Let us work through a set of 13 crystals that contain germanium. Their effective hole mass and density were calculated with the unnamed plane-wave code at the r2SCAN level and are listed below. Some of the crystals in this list exist only on paper. Calculations of this kind do not settle whether all of them can be made.

```
crystal,hole mass (mₑ),density (g/cm³)
Si7Ge3 (R3m),0.182,3.30
Mg2Ge2AsP3 (C2),0.284,3.31
Si2Ge (P3m1),0.178,3.41
Si7Ge4Sn (Cm),0.166,3.81
MgGeO2 (P2_1/m),1.088,3.95
GePN3 (Amm2),0.854,4.11
MgCu2GeTe4 (I-42m),0.159,5.36
ZnCu2GeSe4 (I-4),0.154,5.54
MoGeH2O6 (R-3),1.027,5.55
ZrSiGeSnO8 (Imm2),1.588,5.77
GeSn4Te5 (I4),0.115,6.22
In2SiGeO7 (Imma),4.376,6.67
ScAuGe (half-Heusler),0.222,8.62
```

In this set of crystals, knowing the density tells us little about the effective hole mass. The highest density in the table belongs to ScAuGe (8.62 g/cm³). The lowest belongs to Si7Ge3 (3.30 g/cm³).